For 9 point defects in crystals that contain sulfur, the defect formation energy and gap between filled and empty levels were calculated with PBEsol, using Quantum ESPRESSO, and are summarised in the table.

\begin{tabular}{lrrrr}
\hline
crystal & crystal structure & defect & defect formation energy (eV) & gap between filled and empty levels (eV) \\
\hline
ZrPbS2F2 & – & Pb-on-Zr antisite, sheet, cell of 24 atoms & 5.9 & 0.000 \\
PdPtS4 & – & Pt vacancy, sheet, cell of 35 atoms & 4.1 & 0.565 \\
CuBS2 & I-42d & B-on-Cu antisite, cell of 32 atoms & 4.1 & 0.000 \\
Zn2SeS & P3m1 & S vacancy (site 2 of 3), cell of 35 atoms & 3.7 & 1.333 \\
Zn2Cd2TeSe2S & P3m1 & Cd-on-Te antisite, cell of 32 atoms & 3.0 & 0.030 \\
Cd2SeS & P3m1 & S vacancy, cell of 35 atoms & 2.8 & 1.295 \\
Pb6Te2Se3S & Pm & S-on-Pb antisite (site 2 of 6), cell of 24 atoms & 2.1 & 0.351 \\
NiS & P4\_2/mmc & Ni vacancy, cell of 31 atoms & 0.9 & 0.000 \\
CoSbS & P2\_13 & S-on-Sb antisite, cell of 24 atoms & 0.4 & 0.000 \\
\hline
\end{tabular}

Of the crystals listed, the Pb-on-Zr antisite in ZrPbS2F2 has the highest defect formation energy, at 5.9 eV, and the S-on-Sb antisite in CoSbS the lowest, at 0.4 eV. No clear relation between the gap between filled and empty levels and the defect formation energy is found in this table.